Results for crystals of two elements: volume per atom and degree of spin polarisation near the Fermi level

Listed here are the volume per atom and degree of spin polarisation near the Fermi level of 8 crystals of two elements. Each value was computed with PBEsol in VASP 6.6.1.

| crystal | structure | volume per atom (Å³) | degree of spin polarisation (%) |
|---|---|---|---|
| NbFe3 | Cu3Au type | 11.886 | 37 |
| Fe2Ni | Cmcm | 10.894 | 14 |
| NiRh2 | P-3m1 | 12.608 | 12 |
| ZrMn2 | cubic Laves | 13.839 | 36 |
| EuSe | rock salt | 26.479 | 94 |
| NbFe | Cmmm | 14.056 | 6 |
| AlCo3 | P-6m2 | 11.082 | 30 |
| FeNi | C2/m | 10.805 | 58 |

The volume per atom is largest for EuSe (26.479 Å³) and smallest for FeNi (10.805 Å³). The degree of spin polarisation near the Fermi level does not follow the volume per atom in any clear way.